## Minimum direct gaps across a set of crystals that contain tin

The workflow computed minimum direct gaps for 9 crystals that contain tin. It used G0W0@PBEsol as the method and VASP as the program. The results are collected in the following table. The structures used here come from a prior relaxation with PBEsol. Mean atomic masses are taken from the chemical formulas. They are not outputs of the calculations.

| crystal | structure | mean atomic mass (u) | minimum direct gap (eV) |
|---|---|---|---|
| HfSn3O8 | I-42m | 55.2 | 3.18 |
| HfSnN2F2 | P-4m2 | 60.5 | 2.79 |
| SiSn3C4 | P-43m | 54.0 | 2.25 |
| Li2SnN2 | P-3m1 | 32.1 | 3.22 |
| SnC | wurtzite | 65.4 | 1.57 |
| Ca2ZrSnO6 | Pmm2 | 38.6 | 4.82 |
| Ba2ZrSnO6 | P4/mmm | 58.1 | 5.34 |
| Sr2HfSnO6 | Fm-3m | 56.8 | 5.74 |
| KLiSnN2 | P-4m2 | 38.6 | 1.43 |

Of all crystals in the table, Sr2HfSnO6 has the largest minimum direct gap, with 5.74 eV. KLiSnN2 has the smallest, with 1.43 eV. Knowing the mean atomic mass of a crystal in this table says little about its minimum direct gap. Of the crystals in the table, 4 contain oxygen. Their mean minimum direct gap is 4.77 eV. For the rest the mean is 2.25 eV.